Below are PBE results for 10 films that contain silicon. The calculations were run in VASP and give the mean nearest-neighbour distance and density of states near the Fermi level of each crystal.

| crystal | crystal structure | film | mean nearest-neighbour distance (Å) | DOS within 0.2 eV of the Fermi level (states/eV per atom) |
|---|---|---|---|---|
| Co3Ni2Si10(001) | C2/m | 8.1 Å | 2.30 | 0.55 |
| LaMn2Si2(101) | I4/mmm | 7.5 Å | 2.47 | 0.83 |
| Zr2NiSi(001) | – | 8 Å, Si at the surface | 2.59 | 1.07 |
| Ni2Pd2Si3Sn(010) | – | 11 Å, Sn at the surface | 2.39 | 0.41 |
| PtSi(010) | Pnma | 9.1 Å | 2.40 | 0.37 |
| YCoIrSi2(100) | I-4m2 | 9.9 Å | 2.45 | 0.67 |
| CoAuSi2(100) | Pmn2_1 | 7.0 Å | 2.29 | 0.57 |
| TiSi(010) | Cmmm | 18.8 Å | 2.64 | 0.67 |
| SrSi(100) | Cmcm | 4.8 Å | 2.76 | 1.28 |
| Ta2WSi6(001) | C222 | 6.6 Å | 2.58 | 0.80 |

In this table, density of states near the Fermi level and mean nearest-neighbour distance mostly rise together. A few crystals may depart from this. The trend does not hold for CoAuSi2(100) and PtSi(010). CoAuSi2(100) has a higher density of states near the Fermi level than PtSi(010) (0.57 states/eV per atom and 0.37 states/eV per atom). Its mean nearest-neighbour distance of 2.29 Å is still smaller than the 2.40 Å of PtSi(010). LaMn2Si2(101) and TiSi(010) form another exception. The density of states near the Fermi level of LaMn2Si2(101) (0.83 states/eV per atom) is higher than that of TiSi(010) (0.67 states/eV per atom). The mean nearest-neighbour distance of LaMn2Si2(101) (2.47 Å) is, however, smaller than that of TiSi(010) (2.64 Å). Of all crystals listed, SrSi(100) has the largest mean nearest-neighbour distance (2.76 Å). CoAuSi2(100) has the smallest mean nearest-neighbour distance (2.29 Å).